### Table of calculated distance to the site's neighbours and change in volume per atom for point defects in crystals that contain sulfur

The table below lists the distance to the site's neighbours and change in volume per atom of 16 point defects in crystals that contain sulfur, calculated with PET-OMAD-S in UPET.

```
crystal      crystal structure                                                                defect  mean distance to neighbours (Å)  change in volume (%)
Sn4PbTe4S               I4/mmm                                                                25% Sb                           3.0925                -0.234
Al3GaS6                     R3                                                               16.7% P                           2.4738                 1.950
ZnS                        R3m                                            Bi-doped, cell of 30 atoms                           2.6877                 3.828
Sn4Pb2Se3S3                 Pm                                            Bi-doped, cell of 24 atoms                           3.0671                 1.478
NiSbS                    P2_13                                            As-doped, cell of 24 atoms                           2.4245                -1.382
KCSN                      Pbcm                                                                25% Ca                           2.4903                -6.363
CuInS2                   I-42d                                                                25% Mo                           2.2617                 4.130
TaPbS2                P6_3/mmc                                                                25% Ga                           2.6636                -2.353
CaHgSO                  P6_3mc  Sc-doped, +1.6% biaxial strain in the (0001) plane, cell of 32 atoms                           2.0395                -0.368
Co9S8                    Fm-3m                                             P-doped, cell of 34 atoms                           2.2091                -0.053
AgGaS2                   I-42d                                             O-doped, cell of 32 atoms                           2.1680                -2.671
Al2HgS4                 spinel                                                              6.25% Co                           2.2801                -0.988
Co3S4                    Fd-3m                                                              12.5% Se                           2.2953                 2.076
YS                   rock salt                                                              12.5% Se                           2.8182                 1.636
CdZnS2                   P-4m2                                            Ag-doped, cell of 32 atoms                           2.4812                -0.612
CsCu4S3                 P4/mmm                                                              8.33% Cl                           2.8066                 3.036
```

The change in volume per atom ranges from -6.363 % for KCSN with 25% Ca to 4.130 % for CuInS2 with 25% Mo. For the crystals listed, the distance to the site's neighbours gives no reliable indication of the change in volume per atom.